### Overview of the calculated elastic constant C12 and mean nearest-neighbour distance of crystals of space group P-4m2 that contain sulfur

The table lists the calculated elastic constant C12 and mean nearest-neighbour distance of 6 crystals of space group P-4m2 that contain sulfur. All values were obtained with r2SCAN in the unnamed plane-wave code.

| crystal | C12 (GPa) | mean nearest-neighbour distance (Å) |
|---|---|---|
| CdHgTeS | 28.8 | 2.6490 |
| CdHgS2 | 38.2 | 2.5503 |
| MgCdS2 | 35.8 | 2.4761 |
| Zn2SeS | 32.6 | 2.3734 |
| CuInS2 | 38.4 | 2.3570 |
| Al3CuP2S2 | 39.0 | 2.3210 |

The elastic constant C12 ranges from 28.8 GPa for CdHgTeS to 39.0 GPa for Al3CuP2S2. In general, a larger mean nearest-neighbour distance is accompanied by a lower elastic constant C12. This trend is not followed by CdHgS2 and Zn2SeS. For CdHgS2, the mean nearest-neighbour distance is 2.5503 Å and the elastic constant C12 is 38.2 GPa, while for Zn2SeS they are 2.3734 Å and 32.6 GPa. Thus the mean nearest-neighbour distance of CdHgS2 is larger, but its elastic constant C12 is higher.